We calculated the formation energies of 12 crystals of space group R3m that contain arsenic. The method was MACE-MPA-0+D3(BJ), and the program was MACE. The results are in the table. We did not calculate the mean atomic mass. We read it off the chemical formula.

```
crystal       mean atomic mass (u)  formation energy (eV/atom)
Sb3AsTe5S                   111.03                     -0.1322
Sb3AsTe4Se2                 110.85                     -0.1384
Ga4In3Sb4As3                 95.37                     -0.1252
In4CdAs4Se                   95.03                     -0.2549
In5As3P2                     86.08                     -0.1758
Ga5SbAs4                     77.01                     -0.2565
AlInAs2                      72.91                     -0.2735
BeSnAs2                      69.39                     -0.0749
Ga5As3P2                     63.53                     -0.3494
Al2SbAs                      62.66                     -0.2231
Al5SbAs4                     55.64                     -0.3386
Al5As3P2                     42.16                     -0.4800
```

The formation energy ranged from -0.4800 eV/atom for Al5As3P2 to -0.0749 eV/atom for BeSnAs2. A higher formation energy generally went with a higher mean atomic mass. This was a tendency, not a strict rule. BeSnAs2 went against this. Its formation energy was higher than that of In4CdAs4Se (-0.0749 eV/atom against -0.2549 eV/atom). Yet its mean atomic mass was lower: 69.39 u against 95.03 u. Down one group of the periodic table, the formation energy went up step by step: Al5As3P2 -0.4800 eV/atom, Ga5As3P2 -0.3494 eV/atom, In5As3P2 -0.1758 eV/atom. Among the crystals that contain aluminium, 4 in all, the formation energy averaged -0.3288 eV/atom. The remaining crystals averaged -0.1884 eV/atom.